SevenNet-0 calculations in SevenNet give the mean nearest-neighbour distance and surface energy shown below for 11 films that contain nitrogen.

```
crystal,crystal structure,film,mean nearest-neighbour distance (Å),surface energy (J/m²)
Sn3N4(0001),P6_3/m,8.6 Å,2.04,1.402
GaAlN2(100),P-4m2,14.1 Å,1.90,1.915
TaVN2(11-20),P-6m2,4.3 Å,1.98,1.952
YSc2N3(10-10),P-3m1,8.5 Å,2.11,2.449
Hf4CN(100),Cmmm,11.4 Å,2.23,1.901
VWN2(100),Imm2,8.5 Å,2.02,1.772
Al5As2N3(100),I-4m2,7.1 Å,2.03,0.763
ZrTiN2(11-20),P-6m2,9.1 Å,2.12,2.027
NbMoCN(11-20),P3m1,5.9 Å,2.09,1.643
Hf2CN(010),Pmmn,6.9 Å,2.25,1.461
AlBN2(11-20),P3m1,4.3 Å,1.58,1.326
```

No clear link between the surface energy and the mean nearest-neighbour distance appears here. Mean surface energy: 1.335 J/m² for the 3 crystals that contain aluminium, 1.826 J/m² for the others. YSc2N3(10-10) shows the highest surface energy here (2.449 J/m²), while Al5As2N3(100) shows the lowest (0.763 J/m²).